**Table of lattice parameter a, maximum zone-centre phonon frequency without LO shift and shear modulus for crystals of space group P6/mmm that contain silicon**

For 9 crystals of space group P6/mmm that contain silicon I have put together the lattice parameter a, maximum zone-centre phonon frequency without LO shift and shear modulus below. None of these numbers are measured. They come from MACE-MPA-0 calculations run in MACE.

| crystal | a (Å) | max. phonon at Γ, no LO shift (cm⁻¹) | shear modulus (GPa) |
|---|---|---|---|
| LaAg3Si2 | 5.6819 | 234.77 | 17.82 |
| GdAg3Si2 | 5.5990 | 259.79 | 31.18 |
| YAg3Si2 | 5.5641 | 247.26 | 33.45 |
| GdRu3Si2 | 5.6714 | 392.79 | 61.36 |
| CaZrNi6Si4 | 5.0890 | 391.92 | 80.73 |
| VCo6Si6 | 4.8379 | 453.55 | 98.88 |
| NbCo6Si6 | 4.8593 | 433.33 | 106.91 |
| ZrNi6Si6 | 4.8997 | 441.05 | 107.46 |
| HfCo6Si6 | 4.8922 | 436.00 | 108.50 |

The shear modulus ranges from 17.82 GPa for LaAg3Si2 up to 108.50 GPa for HfCo6Si6. On the whole, the shear modulus goes up with the maximum zone-centre phonon frequency without LO shift: where the maximum zone-centre phonon frequency without LO shift is higher, the shear modulus is mostly higher too. The tendency does not hold for VCo6Si6 and HfCo6Si6. Although VCo6Si6 has a higher maximum zone-centre phonon frequency without LO shift (453.55 cm⁻¹ against 436.00 cm⁻¹), its shear modulus (98.88 GPa) is lower than that of HfCo6Si6 (108.50 GPa).